Computed distance to the site's neighbours and substitution energy of selected point defects in crystals that contain selenium

The table lists the distance to the site's neighbours and substitution energy of 20 point defects in crystals that contain selenium, calculated with LDA in CP2K.

\begin{tabular}{lrrrr}
\hline
crystal & crystal structure & defect & mean distance to neighbours (Å) & substitution energy (eV) \\
\hline
MoSeS & P3m1 & Sb-doped, cell of 36 atoms & 2.6997 & 5.00 \\
Cd3Te2Se & P3m1 & P-doped, cell of 36 atoms & 2.4962 & 1.81 \\
TiMo3Te5Se3 & P3m1 & Bi-doped, cell of 36 atoms & 2.8540 & 1.77 \\
ZrTeSe & P-6m2 & Sb-doped, cell of 24 atoms & 2.8348 & 1.76 \\
In3AgP2Se2 & P-4m2 & Si-doped, cell of 32 atoms & 2.5223 & 1.32 \\
Sb2TeSeS & R3m & P-doped, −1.5\% biaxial strain in the (0001) plane, cell of 35 atoms & 2.7996 & 1.31 \\
Mo2TeSe2S & P3m1 & Bi-doped, +1.6\% biaxial strain in the (0001) plane, cell of 24 atoms & 2.8516 & 1.28 \\
Al8Se7S & Pm & I-doped, cell of 32 atoms & 2.8083 & 1.11 \\
Sn2SeS3 & P3m1 & Ge-doped, cell of 24 atoms & 2.5041 & 0.57 \\
SnSeS & I4\_1md & In-doped, cell of 24 atoms & 2.6709 & 0.33 \\
SnTeSe & – & Fe-doped, sheet, cell of 24 atoms & 2.4706 & 0.22 \\
Sn3Te2Se & P-3m1 & Br-doped, cell of 24 atoms & 3.1091 & 0.07 \\
BiSbTeSe2 & Cm & S-doped, cell of 30 atoms & 2.7339 & -0.04 \\
ZrSeS & C2/m & Br-doped, cell of 36 atoms & 2.7813 & -0.19 \\
Ti2TeSe3 & P3m1 & I-doped, cell of 24 atoms & 2.7804 & -0.19 \\
ZrSnSe3S & P3m1 & Cl-doped, cell of 24 atoms & 2.6707 & -0.41 \\
Sb4Te3Se3 & P-1 & Cl-doped, cell of 30 atoms & 3.1189 & -0.59 \\
Ge2SeS3 & – & Cl-doped, sheet, cell of 36 atoms & 2.6479 & -1.23 \\
Sn2TeSeS2 & P3m1 & Br-doped, −2\% biaxial strain in the (0001) plane, cell of 24 atoms & 2.9030 & -1.43 \\
TiSnSeS3 & P3m1 & Zr-doped, cell of 24 atoms & 2.5284 & -3.08 \\
\hline
\end{tabular}

For these crystals, knowing the distance to the site's neighbours says little about the substitution energy. Sb-doped MoSeS has the highest substitution energy in the table, 5.00 eV, and Zr-doped TiSnSeS3 has the lowest, -3.08 eV. The defects are neutral, and their energies are given for atoms exchanged with the pure elements.